**Crystals that contain gallium: formation energy, density and volume per atom**

Here are calculated values for 10 crystals that contain gallium, covering formation energy, density and volume per atom, obtained with PBEsol using VASP 6.6.1.

```
crystal,formation energy (eV/atom),density (g/cm³),volume per atom (Å³)
GaSbAs2 (Pm),0.0204,5.29,26.78
Ga2In5As7 (R3m),-0.2063,5.51,26.66
Ga3Sb4As2P5 (R3m),0.0657,4.54,26.18
ScAlGaInAs4 (Pm),-0.3891,4.55,25.36
Sr6GaN5 (P6_3/mcm),-0.7092,4.50,20.47
NaGa2 (I4/mmm),-0.0535,4.61,19.52
ScTaGa2Pt2 (Pmc2_1),-0.7520,12.99,16.10
Lu3GaO6 (R-3),-3.2111,9.00,12.75
GaFeAs2O6 (R3),-1.3511,4.84,12.73
YGa3InN5 (Imm2),-0.3749,7.23,11.10
```

There is a general tendency for the volume per atom to be larger where the formation energy is higher, with some exceptions. The trend breaks for YGa3InN5 relative to ScTaGa2Pt2, where a higher formation energy (-0.3749 eV/atom rather than -0.7520 eV/atom) comes with a volume per atom that is smaller, namely 11.10 Å³ rather than 16.10 Å³.